The table lists the surface energy and work function of 16 films that contain germanium, calculated with PBE in CP2K.

```
crystal          crystal structure    film  surface energy (J/m²)  work function (eV)
PtGe(100)                     Pnma  11.6 Å                  1.339               4.590
MoGe2(010)                    Pnma   5.2 Å                  1.655               4.510
Co3PdGe4(100)                 C2/m  11.6 Å                  1.695               4.449
W3Si5Ge(010)                  Imm2  14.6 Å                  2.790               5.022
TaSiGe(0001)                P3_212   6.7 Å                  2.028               4.315
NiIrGe(001)                 P4/nmm  18.3 Å                  1.536               4.856
NiGe(010)                     Pnma   8.7 Å                  1.440               4.338
Ti2Ni2SiGe(100)             Pmn2_1   3.7 Å                  1.973               4.242
CoCuGe2(100)                Pmn2_1   7.1 Å                  1.305               4.538
TiPdGe(10-10)                P-62m  15.4 Å                  1.694               4.213
CoNiGe2(100)                Pmn2_1   6.8 Å                  1.607               4.490
BaPtGe(001)                  P2_13  13.7 Å                  0.862               2.972
TaWSi2Ge2(100)                C2/m  16.4 Å                  1.720               4.228
PdPtSiGe(010)               Pmc2_1   6.2 Å                  1.682               4.855
MnFeGe4(100)                  I422  11.9 Å                  1.270               4.150
RuGe(001)                    P2_13   7.3 Å                  1.622               4.622
```

Across the table, the surface energy says little about the work function. The surface energy ranges from 0.862 J/m² for BaPtGe(001) to 2.790 J/m² for W3Si5Ge(010). Split by whether they contain silicon, the crystals differ in mean surface energy: 2.039 J/m² for those 5, 1.457 J/m² for the others.